### Values of effective electron masses in crystals that contain zirconium

The table lists the effective electron masses of 20 crystals that contain zirconium, calculated with PBE in SIESTA 5.4.2. Structure relaxation was done separately, with PBEsol, before these calculations. The mean atomic mass follows directly from the composition and is not a calculated quantity.

```
crystal              mean atomic mass (u)  electron mass (mₑ)
ZrSiC2 (P3m1)                       35.83                0.65
ZrHfO4 (P2_1/m)                     55.62                0.83
BaLa2ZrO6 (P2_1/c)                  60.24                0.66
ZrHfGe2O8 (Amm2)                    45.25                0.26
ZrHf3Pt4Ge4 (P-43m)                141.46                1.01
Zr2SnPbO6 (R3m)                     60.44                0.39
ZrHfO4 (P2_1)                       55.62                1.34
ZrSnPb2O6 (I4mm)                    72.03                0.32
Zr2HfO6 (I4/mmm)                    50.77                0.82
ZrHf3Se8 (P-42m)                   104.87                0.38
ZrHf2Sn3N8 (P1)                     65.46                0.28
ZrHfTiO6 (P3m1)                     45.95                1.75
Sr2ZrHfO6 (C2/m)                    54.09                0.61
ZrHfPb2O6 (I4mm)                    78.01                0.32
SrSc2ZrO6 (R32)                     36.48                0.71
Zr2HfSiO8 (P-4m2)                   43.08                0.39
ZrHfSi2O8 (Amm2)                    37.82                0.40
ZrHf3O8 (Amm2)                      62.89                0.89
ZrHfTi2O8 (C222)                    41.12                0.73
KLaZr2O6 (P4/mmm)                   45.64                0.56
```

The effective electron mass does not follow the mean atomic mass in any clear way. The largest effective electron mass belongs to ZrHfTiO6 and the smallest effective electron mass to ZrHfGe2O8.